So what we're looking at is distance to the site's neighbours and change in volume per atom for 11 point defects in crystals that contain indium, all calculated with MACE-MPA-0 in MACE.

| crystal | crystal structure | defect | mean distance to neighbours (Å) | change in volume (%) |
|---|---|---|---|---|
| GaInTe2 | R-3m | 12.5% As | 2.853 | -2.857 |
| Ga4In2SbAs5 | Cm | 16.7% Mg | 2.619 | -0.564 |
| Ga2In2AsP3 | R3m | Si-doped, cell of 32 atoms | 2.353 | -0.510 |
| Al2Ga3InSb6 | P31m | Si-doped, cell of 36 atoms | 2.648 | -0.297 |
| GaIn3O6 | R3 | Ge-doped, cell of 40 atoms | 1.973 | -0.029 |
| Al2InAsP2 | P3m1 | S-doped, cell of 24 atoms | 2.503 | 0.077 |
| GaInN2 | P3m1 | Fe-doped, cell of 36 atoms | 2.067 | 0.519 |
| GaIn2SbAs2 | P3m1 | 12.5% Sn | 2.703 | 0.656 |
| Nb4InC3 | P6_3/mmc | 12.5% Zr | 2.334 | 1.559 |
| In2Cu2SeS3 | C2 | Br-doped, cell of 32 atoms | 2.842 | 1.988 |
| In3Pd2 | P-3m1 | 11.1% Pb | 2.870 | 2.067 |

Knowing the change in volume per atom of a crystal in this table doesn't really tell you much about its distance to the site's neighbours. For distance to the site's neighbours, the two ends are In3Pd2 with 11.1% Pb at 2.870 Å and Ge-doped GaIn3O6 at 1.973 Å.